Here I report calculated maximum atomic spin moment and maximum gap near the Fermi level for 7 point defects in crystals that contain tellurium. All values come from HSE06 calculations carried out in VASP 6.6.1.

| crystal | crystal structure | defect | max. spin moment of an atom (μB) | max. gap near the Fermi level (eV) |
|---|---|---|---|---|
| Ga2Te5 | I4/m | Pb-doped, cell of 56 atoms | 0.15 | 0.65 |
| MgTe | R3m | In-doped, cell of 42 atoms | 0.25 | 1.84 |
| Sc6TeO12 | R-3 | Pb-doped, cell of 38 atoms | 0.33 | 2.13 |
| Mg2AlAgTe4 | I-42m | Sb-doped, cell of 40 atoms | 0.39 | 1.46 |
| BeTe | zinc blende | Ge-doped, cell of 54 atoms | 0.48 | 1.36 |
| SrRuTeO6 | P312 | F-doped, cell of 27 atoms | 1.47 | 1.41 |
| PbTe | rock salt | Ni-doped, cell of 32 atoms | 1.48 | 1.35 |

Of all entries, Pb-doped Sc6TeO12 has the largest maximum gap near the Fermi level (2.13 eV) and Pb-doped Ga2Te5 the smallest (0.65 eV). Within this table, the maximum atomic spin moment and the maximum gap near the Fermi level appear to be unrelated.